This table shows the work function and density of states near the Fermi level of 10 films with (11-20) faces. None of the values is measured: all were calculated in the unnamed code with r2SCAN+SOC. These calculations start from structures that had been relaxed with r2SCAN, not with the method used for the values themselves.

```
crystal          crystal structure    film  work function (eV)  DOS within 0.2 eV of the Fermi level (states/eV per atom)
ScTe(11-20)              NiAs type  14.1 Å                 3.4                                                      0.741
Ti2GaC(11-20)             P6_3/mmc   7.6 Å                 3.1                                                      0.726
TiSe(11-20)              NiAs type  10.1 Å                 3.8                                                      0.692
ThPb(11-20)                   R-3m   8.7 Å                 3.2                                                      0.679
Nb2SbC(11-20)             P6_3/mmc   8.3 Å                 4.2                                                      0.577
BaHfAs2(11-20)                R-3m   6.0 Å                 3.4                                                      0.526
V3Al2WC2(11-20)               P3m1   4.4 Å                 4.0                                                      0.419
SrPt2Si(11-20)              P6_222  10.3 Å                 3.7                                                      0.319
TaSi2(11-20)                P6_222   8.7 Å                 4.2                                                      0.288
NbWSi2C4(11-20)               P3m1   4.7 Å                 4.3                                                      0.201
```

The density of states near the Fermi level of ScTe(11-20), 0.741 states/eV per atom, is the highest in the table, while that of NbWSi2C4(11-20), 0.201 states/eV per atom, is the lowest. There is a tendency in the table for the work function to be smaller where the density of states near the Fermi level is higher. We should not read too much into this tendency. For Nb2SbC(11-20) the density of states near the Fermi level is 0.577 states/eV per atom and for SrPt2Si(11-20) it is 0.319 states/eV per atom, so Nb2SbC(11-20) has the higher density of states near the Fermi level. Its work function, however, is larger, at 4.2 eV against 3.7 eV. Among the crystals, 3 contain silicon. Their mean density of states near the Fermi level is 0.269 states/eV per atom, against 0.623 states/eV per atom for the other crystals.